**Crystals that contain aluminium: band gaps**

Calculations with G0W0@LDA in ABINIT gave the band gaps of the 14 crystals that contain aluminium listed here. Structural relaxation had been carried out earlier with a different method, PBEsol. Unlike the other columns, the mean atomic mass was derived from the formula rather than calculated.

| crystal | mean atomic mass (u) | band gap (eV) |
|---|---|---|
| AlN (rock salt) | 20.49 | 6.052 |
| AlP (zinc blende) | 28.98 | 2.418 |
| GaAlN2 (P3m1) | 31.18 | 4.356 |
| AlGa2N3 (P3m1) | 34.74 | 3.681 |
| YAlGaN3 (P3m1) | 37.94 | 2.704 |
| TaAlO4 (Cmmm) | 45.32 | 3.759 |
| SrAlGeH (P3m1) | 47.06 | 0.943 |
| AlIn2N3 (P3m1) | 49.77 | 0.938 |
| AlGa2AsP2 (P3m1) | 50.55 | 2.030 |
| AlIn2P3 (P3m1) | 58.26 | 1.846 |
| Al3Sb2P (P3m1) | 59.24 | 0.512 |
| GaAlAs2 (P3m1) | 61.64 | 1.252 |
| Al2InAs3 (P3m1) | 65.59 | 1.175 |
| AlInSbP (Pmm2) | 73.63 | 0.515 |

The table showed a tendency for crystals of larger band gap to have a lower mean atomic mass. The tendency did not hold for TaAlO4 and AlP. With a larger band gap (3.759 eV against 2.418 eV), TaAlO4 nevertheless had the higher mean atomic mass of the two (45.32 u against 28.98 u). Of the crystals listed, AlN had the largest band gap, 6.052 eV, and Al3Sb2P had the smallest band gap, 0.512 eV. Averaged over the 5 crystals that contain nitrogen, the band gap was 3.546 eV, and over the rest 1.606 eV.